**Calculated heat capacity at 300 K, Grüneisen parameter, linear thermal expansion coefficient at 300 K and longitudinal speed of sound of crystals of space group Cm**

The table covers 11 crystals of space group Cm. Each row gives heat capacity at 300 K, Grüneisen parameter, linear thermal expansion coefficient at 300 K and longitudinal speed of sound as calculated with PBEsol, using VASP.

| crystal | isobaric heat capacity at 300 K (J/(K·mol of atoms)) | Grüneisen parameter at 300 K | linear thermal expansion at 300 K (×10⁻⁶/K) | longitudinal speed of sound (km/s) |
|---|---|---|---|---|
| AlBN2 | 13 | 1.007 | 3.4 | 11.976 |
| Mg3CdTe4 | 24 | 0.261 | 2.7 | 3.512 |
| Al3SbAsP | 22 | 0.433 | 3.2 | 5.763 |
| Ba2Mg4Sb3As | 24 | 1.249 | 13.1 | 4.184 |
| Cd2SeS | 24 | 0.335 | 2.9 | 3.837 |
| MgZn3Se4 | 24 | 0.617 | 5.8 | 4.346 |
| Sc3GaN4 | 19 | 0.776 | 4.1 | 7.529 |
| MgZn3O4 | 20 | 0.544 | 3.6 | 6.244 |
| Zn3CdO4 | 21 | 0.402 | 2.7 | 5.322 |
| Tl2Bi2TeSe3 | 25 | 1.722 | 20.0 | 2.875 |
| Ba2Mg4Bi3As | 24 | 1.289 | 14.3 | 3.537 |

- The longitudinal speed of sound and the heat capacity at 300 K mostly run against each other. A higher longitudinal speed of sound usually comes with a lower heat capacity at 300 K.
- Al3SbAsP and Zn3CdO4 go against this: Al3SbAsP has the higher longitudinal speed of sound (5.763 km/s against 5.322 km/s), yet its heat capacity at 300 K is higher, 22 J/(K·mol of atoms) against 21 J/(K·mol of atoms).
- Of the crystals in the table, 3 contain selenium. Their mean longitudinal speed of sound is 3.686 km/s, against 6.008 km/s for the others.